This table summarises the density of states near the Fermi level and work function of 10 films with (11-20) faces. Each value comes from a PW91 calculation run in SIESTA. Structural relaxation was carried out separately, using PBEsol, before the properties were calculated.

```
crystal         crystal structure    film  DOS within 0.2 eV of the Fermi level (states/eV per atom)  work function (eV)
MnPdTe2(11-20)              P-3m1   8.3 Å                                                        0.5               4.644
Ni2Ge(11-20)             P6_3/mmc   4.0 Å                                                        1.1               4.643
CoPtO2(11-20)                R-3m   8.4 Å                                                        0.5               4.536
FeMo2(11-20)            CdI2 type  10.9 Å                                                        0.8               4.305
WN(11-20)                 WC type   8.5 Å                                                        0.5               4.220
IrMo(11-20)               WC type   9.6 Å                                                        1.0               4.195
TaN(11-20)                WC type   8.8 Å                                                        0.5               4.054
NbN(11-20)                WC type   8.8 Å                                                        0.5               3.683
ZrHfC2(11-20)               P-6m2   8.3 Å                                                        0.4               2.912
ZrTi2C(11-20)            P6_3/mmc   7.6 Å                                                        0.9               2.776
```

In this table, the density of states near the Fermi level and the work function show no clear relationship. In terms of work function, the extremes are MnPdTe2(11-20) (4.644 eV) and ZrTi2C(11-20) (2.776 eV).